# Crystals that contain boron: formation energy, minimum direct gap, volume per atom and density

For 11 crystals that contain boron, the formation energy, minimum direct gap, volume per atom and density were calculated with LDA. The calculations were run in CP2K, and the results are collected in the table.

| crystal | formation energy (eV/atom) | minimum direct gap (eV) | volume per atom (Å³) | density (g/cm³) |
|---|---|---|---|---|
| Al2InBN4 (P3m1) | -0.9516 | 1.3 | 10.3 | 4.8 |
| AlGaB2N4 (P-42m) | -1.1349 | 3.4 | 8.0 | 4.5 |
| ScBN2 (Pmn2_1) | -1.6185 | 0.7 | 8.4 | 4.1 |
| Ga3BP4 (R3m) | -0.2546 | 0.8 | 17.6 | 4.1 |
| BN (wurtzite) | -1.6243 | 8.3 | 5.8 | 3.6 |
| AlBN2 (P-4m2) | -1.3773 | 3.0 | 7.8 | 3.5 |
| AlB3P2N2 (P-6m2) | -0.2067 | 0.6 | 12.8 | 2.4 |
| BN (Fmm2) | -1.5714 | 4.4 | 8.8 | 2.3 |
| AlB4PN4 (Cm) | -0.8920 | 1.2 | 11.2 | 2.3 |
| AlBN2 (P-3m1) | -0.7401 | 2.0 | 11.8 | 2.3 |
| AlBP2 (Amm2) | 0.1818 | 1.0 | 18.5 | 2.2 |

A tendency can be seen for the formation energy to be higher in crystals whose volume per atom is larger. This does not hold for every pair. ScBN2 has a larger volume per atom than AlBN2 (P-4m2) (8.4 Å³ against 7.8 Å³), but a lower formation energy (-1.6185 eV/atom against -1.3773 eV/atom). Likewise, BN (Fmm2) is found to have a larger volume per atom than AlGaB2N4 (8.8 Å³ and 8.0 Å³, respectively), yet a formation energy that is lower (-1.5714 eV/atom and -1.1349 eV/atom). LDA usually gives volumes slightly smaller than measured ones, and so densities that are slightly too high.